Band gap, mean nearest-neighbour distance and density of states near the Fermi level of films with (001) faces that contain lead

Below are band gap, mean nearest-neighbour distance and density of states near the Fermi level of 8 films with (001) faces that contain lead. None of the values is measured. They were computed in VASP with PBEsol.

| crystal | crystal structure | film | band gap (eV) | mean nearest-neighbour distance (Å) | DOS within 0.2 eV of the Fermi level (states/eV per atom) |
|---|---|---|---|---|---|
| ScPb2Se3(001) | – | 8 Å, Pb at the surface | 0.000 | 2.78 | 0.5 |
| Pb(001) | – | 7 Å, Pb at the surface | 0.000 | 3.45 | 0.8 |
| MgPb(001) | Pmma | 21.4 Å | 0.000 | 3.18 | 0.4 |
| Cu2Au2SnPb(001) | – | 13 Å, Pb at the surface | 0.000 | 2.70 | 0.4 |
| Hf3Pd3Si2Pb(001) | – | 11 Å, Pb at the surface | 0.000 | 2.56 | 0.5 |
| SnPb(001) | Pmma | 13.4 Å | 0.000 | 2.89 | 0.7 |
| SrVPbO4(001) | – | 13 Å, Pb at the surface | 0.000 | 2.11 | 0.4 |
| PbSb2(001) | – | 7 Å, Sb at the surface | 0.000 | 3.36 | 0.7 |

At the top of the mean nearest-neighbour distance range is Pb(001), with 3.45 Å. At the bottom is SrVPbO4(001), with 2.11 Å. The density of states near the Fermi level and the mean nearest-neighbour distance tend to rise together. Crystals with a higher density of states near the Fermi level mostly have a larger mean nearest-neighbour distance. Hf3Pd3Si2Pb(001) goes against this trend. Its density of states near the Fermi level is higher than that of MgPb(001), 0.5 states/eV per atom against 0.4 states/eV per atom. Yet its mean nearest-neighbour distance is smaller, 2.56 Å against 3.18 Å.